## Computed Young's modulus, Debye temperature and Poisson's ratio in crystals that contain carbon

Each of the 18 crystals that contain carbon below was calculated with SevenNet-l3i5 in SevenNet 0.13.0, and the table gives the resulting Young's modulus, Debye temperature and Poisson's ratio.

| crystal | structure | Young's modulus (GPa) | elastic Debye temperature (K) | Poisson's ratio |
|---|---|---|---|---|
| Ti4C3N | Pm-3m | 409 | 884.05 | 0.2253 |
| TaMoC2 | Pmm2 | 373 | 540.95 | 0.2331 |
| TiVC2 | Imma | 392 | 846.66 | 0.2414 |
| SiC | wurtzite | 310 | 940.55 | 0.2610 |
| TiTa2Cr2C5 | I4/mmm | 375 | 607.51 | 0.2642 |
| Hf4TiCN4 | R3m | 330 | 481.11 | 0.2848 |
| NbSi7C8 | P3m1 | 261 | 788.41 | 0.2848 |
| Ti3NbCN3 | P4mm | 379 | 764.16 | 0.2849 |
| Dy2CF2 | P-3m1 | 129 | 329.50 | 0.3040 |
| TiCr4CN4 | P3m1 | 379 | 780.23 | 0.3146 |
| NbAlWC | P-6m2 | 178 | 371.97 | 0.3263 |
| Ti2NbAs2C | P3m1 | 148 | 397.94 | 0.3289 |
| Si2Ge3Sn2C | Cmm2 | 68 | 270.37 | 0.3358 |
| Y6Al2C | Fm-3m | 49 | 231.57 | 0.3535 |
| CrWCN | P3m1 | 337 | 521.72 | 0.3540 |
| Nb2WCN2 | P-6m2 | 197 | 399.01 | 0.3720 |
| HfMoCN | R3m | 241 | 420.57 | 0.3789 |
| Ta4CN3 | Pm-3m | 220 | 350.57 | 0.3936 |

The highest Debye temperature in the set belongs to SiC at 940.55 K, the lowest to Y6Al2C at 231.57 K. As a tendency, the crystals with the higher Young's moduli are also those with the higher Debye temperatures, with some exceptions. One case against the tendency: Ti3NbCN3 has a Young's modulus of 379 GPa and SiC one of 310 GPa, but the Debye temperature of Ti3NbCN3 (764.16 K) is lower than that of SiC (940.55 K). The tendency also breaks for TaMoC2 and NbSi7C8. The Young's modulus is higher for TaMoC2 (373 GPa) than for NbSi7C8 (261 GPa), yet the Debye temperature is lower for TaMoC2 (540.95 K) than for NbSi7C8 (788.41 K). Split by whether they contain titanium, the crystals give mean Debye temperatures of 680.24 K (the 7 that do) and 469.56 K (the rest).